Listed below are 15 crystals of space group F-43m with their volume per atom, formation energy and minimum optical phonon frequency, all calculated in UPET 0.3.1 with PET-MAD-S 1.6.

```
crystal	volume per atom (Å³)	formation energy (eV/atom)	min. optical phonon at Γ (cm⁻¹)
Sc2AuSn	20.924	-0.246	79.5
Ag2HgBi	22.718	0.207	39.8
Cu4PdSn	13.623	-0.056	44.9
Li2AuGe	14.717	-0.489	125.7
AlCu2Ag	13.581	-0.054	134.6
BaLaCd4	27.443	-0.332	72.1
CsRbTlSbCl6	35.637	-1.574	-58.0
SrLaCd4	26.299	-0.358	71.2
Li2AuSb	17.532	-0.579	86.0
NaTlGeF6	15.706	-2.696	73.9
CaLaCd4	25.255	-0.381	69.3
TiGaAgPd	15.579	-0.277	131.8
AgAu2Pt	17.175	0.063	83.1
Sc2CuSn	19.377	-0.056	86.8
K2AuBi	28.843	-0.289	-31.9
```

As a rule, the volume per atom is smaller where the minimum optical phonon frequency is higher, with some exceptions. Sc2CuSn runs against this: its minimum optical phonon frequency is higher than that of Cu4PdSn (86.8 cm⁻¹ against 44.9 cm⁻¹), yet its volume per atom is larger (19.377 Å³ against 13.623 Å³). BaLaCd4 and Ag2HgBi form a further exception: BaLaCd4 has the higher minimum optical phonon frequency (72.1 cm⁻¹ against 39.8 cm⁻¹), yet its volume per atom is larger than that of Ag2HgBi (27.443 Å³ against 22.718 Å³). At 134.6 cm⁻¹, the minimum optical phonon frequency of AlCu2Ag is the highest in the table. That of CsRbTlSbCl6, at −58.0 cm⁻¹, is the lowest.

A negative phonon frequency in this table represents an imaginary mode. The structure with such a mode is not stable in its present form.